Using VASP with LDA, we obtained the densities of states near the Fermi level of 9 crystals that contain bromine, listed below. Before the calculations, the structures were relaxed using PBE+D3(BJ). The mean atomic mass is not a calculated result but follows directly from the formula.

```
crystal     structure  DOS within 0.2 eV of the Fermi level (states/eV per atom)  mean atomic mass (u)
Hf2As2IBr        Pmm2                                                      0.112                   119
ZnCuAsBr          R3m                                                      0.249                    71
TiBr3             R-3                                                      0.727                    72
MgCuPBr           R3m                                                      0.300                    50
Y2C2IBr            Cm                                                      0.281                    68
TaPtAs2Br2         Pm                                                      0.370                   114
ZrMoPBr          Pmm2                                                      0.498                    75
WPBr            P-6m2                                                      0.819                    98
VPBr             P3m1                                                      0.795                    54
```

In this table, the density of states near the Fermi level and the mean atomic mass show no clear relation. For the 3 crystals that contain arsenic, the density of states near the Fermi level averages 0.244 states/eV per atom. The other crystals average 0.570 states/eV per atom. WPBr shows the highest density of states near the Fermi level in the table, at 0.819 states/eV per atom, while Hf2As2IBr shows the lowest, at 0.112 states/eV per atom.